# Computed work function, density of states near the Fermi level and mean nearest-neighbour distance for a set of films with (100) faces

Below are 9 films with (100) faces with their work function, density of states near the Fermi level and mean nearest-neighbour distance. All values were calculated with PBEsol using VASP 6.6.1.

| crystal | crystal structure | film | work function (eV) | DOS within 0.2 eV of the Fermi level (states/eV per atom) | mean nearest-neighbour distance (Å) |
|---|---|---|---|---|---|
| AuPdPt3(100) | – | 8 Å, Au at the surface | 5.418 | 1.4 | 2.693 |
| CoNiCu2(100) | I-4m2 | 7.1 Å | 4.820 | 1.2 | 2.411 |
| BaSn(100) | Cmcm | 10.7 Å | 2.826 | 1.0 | 3.217 |
| Ta7Al2W5(100) | – | 11 Å, Al at the surface | 3.607 | 0.7 | 2.703 |
| LaCoCuGe2(100) | I-4m2 | 4.1 Å | 3.823 | 0.6 | 2.380 |
| CrP2(100) | C2/m | 7.1 Å | 4.695 | 0.6 | 2.296 |
| LiMnAs(100) | P4/nmm | 9.6 Å | 3.384 | 0.5 | 2.395 |
| CaN2(100) | I4/mmm | 10.6 Å | 2.588 | 0.4 | 1.613 |
| HfNiSi2(100) | Pmn2_1 | 3.8 Å | 4.476 | 0.4 | 2.386 |

The tendency is clear but not strict: a larger mean nearest-neighbour distance usually means a higher density of states near the Fermi level. BaSn(100) goes against this: its mean nearest-neighbour distance is larger than that of AuPdPt3(100) (3.217 Å against 2.693 Å), yet its density of states near the Fermi level is lower (1.0 states/eV per atom against 1.4 states/eV per atom). Likewise, Ta7Al2W5(100) and CoNiCu2(100) do not follow the trend. Of the two, Ta7Al2W5(100) has the larger mean nearest-neighbour distance (2.703 Å against 2.411 Å), while its density of states near the Fermi level, 0.7 states/eV per atom, is lower than the 1.2 states/eV per atom of CoNiCu2(100). Nearly equal mean nearest-neighbour distance does not mean nearly equal density of states near the Fermi level. For AuPdPt3(100) and Ta7Al2W5(100) the mean nearest-neighbour distance is 2.693 Å and 2.703 Å, the density of states near the Fermi level 1.4 states/eV per atom and 0.7 states/eV per atom.